# A table of density and mean nearest-neighbour distance for crystals that contain molybdenum

In this section we turn to 11 crystals that contain molybdenum, whose density and mean nearest-neighbour distance were calculated with SevenNet-0 using SevenNet and are set out in the table below. Of the quantities in the table, only the mean atomic mass is not a calculated result, being given by the formula of each crystal.

| crystal | structure | density (g/cm³) | mean nearest-neighbour distance (Å) | mean atomic mass (u) |
|---|---|---|---|---|
| TaWMo | Cmmm | 15.253 | 2.7533 | 154 |
| TaCo2Mo | Pmmm | 12.107 | 2.6066 | 99 |
| Nb3Pt2Mo3 | R32 | 11.889 | 2.6243 | 120 |
| Ni4Mo | I4/m | 9.377 | 2.5243 | 66 |
| MoC | NiAs type | 8.512 | 2.2057 | 54 |
| CrMo3N4 | P-3m1 | 8.388 | 2.1384 | 49 |
| Zr3MoN4 | P-6m2 | 7.582 | 2.2622 | 53 |
| TiMoB2 | I4_1md | 6.628 | 2.0956 | 41 |
| Al7Mo6 | R-3m | 6.411 | 2.5569 | 59 |
| W2MoTeO12 | Pmmm | 5.710 | 1.9181 | 49 |
| Nb3MoO8 | Cmmm | 5.598 | 2.0462 | 42 |

The mean atomic mass and the mean nearest-neighbour distance tend to go together: where the mean atomic mass is higher, the mean nearest-neighbour distance is mostly larger as well. The tendency does not hold everywhere. Compared with TiMoB2, W2MoTeO12 has the higher mean atomic mass (49 u against 41 u) but a mean nearest-neighbour distance that is smaller, 1.9181 Å against 2.0956 Å. Among these crystals the mean nearest-neighbour distance is largest for TaWMo, at 2.7533 Å, and smallest for W2MoTeO12, at 1.9181 Å.